For 10 crystals that contain hydrogen, we calculated volume per atom and density with PBE in the unnamed code. The results are in the table. Mean atomic masses come from the formulas, not from the calculations.

| crystal | structure | volume per atom (Å³) | density (g/cm³) | mean atomic mass (u) |
|---|---|---|---|---|
| OsH | wurtzite | 8.89 | 17.9 | 95.62 |
| Ta2H3 | Pm-3m | 9.11 | 13.3 | 72.98 |
| In8H | I-4m2 | 25.60 | 6.6 | 102.17 |
| HfH6 | I4/mmm | 8.68 | 5.0 | 26.36 |
| Ti2H | P6_3/mmc | 12.01 | 4.5 | 32.25 |
| ZrH5 | Cm | 6.73 | 4.0 | 16.04 |
| Mg8H | I-4m2 | 20.92 | 1.7 | 21.72 |
| MgH2 | Immm | 8.97 | 1.6 | 8.77 |
| AlH2 | I4_1/amd | 10.67 | 1.5 | 9.67 |
| CaH5 | C2 | 8.80 | 1.4 | 7.52 |

The density is highest for OsH, with 17.9 g/cm³, and lowest for CaH5, with 1.4 g/cm³. The mean atomic mass and the density mostly go together: a higher mean atomic mass usually means a higher density. The trend fails for In8H and OsH. In8H has the higher mean atomic mass of the two, 102.17 u against 95.62 u. Still, its density is lower, at 6.6 g/cm³ against 17.9 g/cm³. In8H is less dense than OsH even with heavier atoms. Each atom takes up 25.60 Å³, against 8.89 Å³ in OsH. Density is the mean atomic mass over the volume per atom, so the extra room decides it.